Using the unnamed code with PBEsol, the density of states near the Fermi level and maximum atomic spin moment were calculated for each of 7 point defects in crystals that contain vanadium, and the table records the results.

| crystal | crystal structure | defect | DOS within 0.4 eV of the Fermi level (states/eV per atom) | max. spin moment of an atom (μB) |
|---|---|---|---|---|
| Nb4VS8 | P6_3/mmc | S interstitial, cell of 27 atoms | 0.27 | 1.4 |
| Mg2VO4 | spinel | As-doped, cell of 28 atoms | 0.29 | 1.0 |
| Hf2TiVO8 | P2/m | V-on-Hf antisite, cell of 24 atoms | 0.30 | 0.8 |
| Nb4VSe8 | P6_3/mmc | V-on-Nb antisite (site 2 of 2), cell of 26 atoms | 0.43 | 1.6 |
| V2AuPdS4 | P-3m1 | Sn-doped, cell of 32 atoms | 0.44 | 0.4 |
| VWS4 | – | V vacancy, sheet, cell of 35 atoms | 0.47 | 0.4 |
| VO2 | Pnma | 25% Ru | 0.57 | 0.7 |

As a rule, though not without exceptions, the crystals with the larger maximum atomic spin moment were those with the lower density of states near the Fermi level. For the V-on-Nb antisite in Nb4VSe8 compared with As-doped Mg2VO4, the tendency was reversed. The maximum atomic spin moment was 1.6 μB against 1.0 μB, while the density of states near the Fermi level was 0.43 states/eV per atom against 0.29 states/eV per atom, so the V-on-Nb antisite in Nb4VSe8 had the larger maximum atomic spin moment and still the higher density of states near the Fermi level.